Listed below are 12 films that contain zinc with their mean nearest-neighbour distance and surface energy, calculated in LAMMPS at the Stillinger-Weber level.

```
crystal	crystal structure	film	mean nearest-neighbour distance (Å)	surface energy (J/m²)
Zn2CdS3(100)	Cmc2_1	11.9 Å	2.375	1.128
Zn3CdHg2Se6(010)	Cm	6.3 Å	2.498	0.701
Zn3CdSe2S2(11-20)	P3m1	10.0 Å	2.409	0.930
Zn4SeS3(010)	Cm	9.8 Å	2.363	1.103
ZnCd2S3(100)	C2	18.0 Å	2.420	1.003
ZnHg4S5(11-20)	R3m	8.3 Å	2.475	0.730
ZnCd3Se2S2(11-20)	R3m	10.3 Å	2.485	0.838
ZnHgS2(11-20)	R3m	8.1 Å	2.391	0.869
CdZnS2(11-20)	R3m	11.8 Å	2.386	1.007
Zn3Te2Se(11-20)	P3m1	8.5 Å	2.549	0.750
Zn4CdTeSe4(11-20)	R3m	8.2 Å	2.495	0.771
ZnHg2Te3(010)	Imm2	6.9 Å	2.698	0.437
```

The surface energy is highest for Zn2CdS3(100), at 1.128 J/m², and lowest for ZnHg2Te3(010), at 0.437 J/m². As a tendency, the crystals with the larger mean nearest-neighbour distances have the lower surface energies. ZnCd2S3(100) and ZnHgS2(11-20) depart from this tendency. The mean nearest-neighbour distance of ZnCd2S3(100) is larger (2.420 Å against 2.391 Å), but its surface energy is higher (1.003 J/m² against 0.869 J/m²). A mean surface energy of 0.951 J/m² is found for the 8 crystals that contain sulfur, compared with 0.665 J/m² for the rest.